I calculated the Debye temperature and elastic constant C11 of 6 crystals of four elements with PET-MAD-S 1.6 in UPET, and the table below lists the results.

| crystal | structure | elastic Debye temperature (K) | C11 (GPa) |
|---|---|---|---|
| SnPb2TeSe2 | I4/mmm | 144 | 71.6 |
| TiWCN | R3m | 552 | 421.4 |
| La2MgCdAg4 | P4/mmm | 84 | 63.4 |
| Pb2BrClF2 | P4mm | 192 | 79.9 |
| LaCd2Ru2B | P4/mmm | 318 | 240.7 |
| AlGaInP3 | P3m1 | 386 | 132.6 |

Of all rows, TiWCN shows the highest Debye temperature, at 552 K. The lowest Debye temperature belongs to La2MgCdAg4, at 84 K. On the whole the elastic constant C11 goes up with the Debye temperature, with some exceptions. AlGaInP3 and LaCd2Ru2B do not fit the trend: Debye temperature 386 K against 318 K, yet elastic constant C11 132.6 GPa against 240.7 GPa, so the elastic constant C11 of AlGaInP3 is lower.